Here are 6 point defects in crystals that contain nitrogen with their pair interaction energy and maximum gap near the Fermi level, all calculated with PBEsol in VASP.

| crystal | crystal structure | defect | pair interaction energy, negative for attraction (eV) | max. gap near the Fermi level (eV) |
|---|---|---|---|---|
| Si3N4 | P31c | close pair of C dopants, cell of 28 atoms | -0.3 | 3.0 |
| Si2N2O | Cmc2_1 | middle pair of Nb dopants, cell of 40 atoms | -0.3 | 2.7 |
| MgGeN2 | Pna2_1 | middle pair of S dopants, cell of 32 atoms | -0.5 | 2.3 |
| Si3Ge3N8 | R3 | middle pair of Se dopants, cell of 28 atoms | -2.7 | 0.7 |
| GaAl3N4 | P-43m | close pair of Si dopants, cell of 32 atoms | -4.0 | 0.7 |
| Y2Sc2InN5 | R3m | close pair of Si dopants, cell of 30 atoms | -3.4 | 0.2 |

On the whole, the maximum gap near the Fermi level rises with the pair interaction energy: where the pair interaction energy is higher, the maximum gap near the Fermi level tends to be larger too. Compare Y2Sc2InN5 (close pair of Si dopants) with GaAl3N4 (close pair of Si dopants). The pair interaction energy is -3.4 eV for Y2Sc2InN5 (close pair of Si dopants) and -4.0 eV for GaAl3N4 (close pair of Si dopants). The maximum gap near the Fermi level is 0.2 eV and 0.7 eV. So Y2Sc2InN5 (close pair of Si dopants) has the higher pair interaction energy and yet the smaller maximum gap near the Fermi level. Averaged over the crystals that contain silicon, 3 in all, the pair interaction energy is -1.1 eV. For the rest it is -2.6 eV.